Below you'll find 6 crystals that contain selenium with their longitudinal speed of sound, bulk modulus and elastic constant C13. These are calculated values. The method was PET-OMat-S, run in UPET.

| crystal | structure | longitudinal speed of sound (km/s) | bulk modulus (GPa) | C13 (GPa) |
|---|---|---|---|---|
| GaCuSeS | P3m1 | 4.3 | 62 | 35 |
| MgCd3SeS3 | P3m1 | 4.2 | 51 | 36 |
| Cd8TeSe4S3 | R3m | 3.6 | 45 | 31 |
| Mg5HgTe4Se2 | P3m1 | 3.6 | 37 | 24 |
| Pb2TeSe | R-3m | 3.0 | 45 | 38 |
| MgPbTeSe | P3m1 | 2.7 | 32 | 29 |

The bulk modulus ranges from 32 GPa for MgPbTeSe to 62 GPa for GaCuSeS. Crystals with a higher longitudinal speed of sound mostly have a higher bulk modulus as well. It is a tendency, not a strict rule. Against this, Mg5HgTe4Se2 has a higher longitudinal speed of sound than Pb2TeSe (3.6 km/s against 3.0 km/s). Its bulk modulus, 37 GPa, is lower than that of Pb2TeSe, 45 GPa. The 3 crystals that contain sulfur have a mean bulk modulus of 53 GPa. The others average 38 GPa.